Crystals that contain nickel: density, mean nearest-neighbour distance and formation energy

The table lists the density, mean nearest-neighbour distance and formation energy of 8 crystals that contain nickel, calculated with PBE in GPAW. The mean atomic mass is not a calculated result but follows directly from the chemical formula.

```
crystal      structure  density (g/cm³)  mean nearest-neighbour distance (Å)  formation energy (eV/atom)  mean atomic mass (u)
LiAl2Ni        Heusler            3.875                                2.553                     -0.4676                  29.9
TiNiSi4           Amm2            4.462                                2.469                     -0.1969                  36.5
Ti4CoNi3Si4         Pm            5.652                                2.396                     -0.8325                  44.9
Al5Co4Ni          P4/m            6.048                                2.478                     -0.5892                  42.9
Al2Ni3Cu3         R-3m            7.295                                2.483                     -0.2838                  52.6
Ti2NiPtSn2         R3m            8.627                                2.590                     -0.6662                  97.8
NiRuBi2          P-3m1           11.707                                2.750                      0.1503                 144.4
MnFeNi3Pt3        P4mm           13.627                                2.583                     -0.1757                 109.0
```

With 13.627 g/cm³, the density of MnFeNi3Pt3 is the highest in the set. With 3.875 g/cm³, that of LiAl2Ni is the lowest. The mean atomic mass tends to increase with the density: crystals whose density is higher mostly have a higher mean atomic mass. An exception is Al5Co4Ni: its density is higher than that of Ti4CoNi3Si4 (6.048 g/cm³ against 5.652 g/cm³), yet its mean atomic mass is lower (42.9 u against 44.9 u). Although the atoms of Ti4CoNi3Si4 are heavier on average than those of Al5Co4Ni, its density is lower. This follows from its larger volume per atom, 13.2 Å³ against 11.8 Å³. A mean density of 5.739 g/cm³ is found for the 3 crystals that contain aluminium, and one of 8.815 g/cm³ for the rest.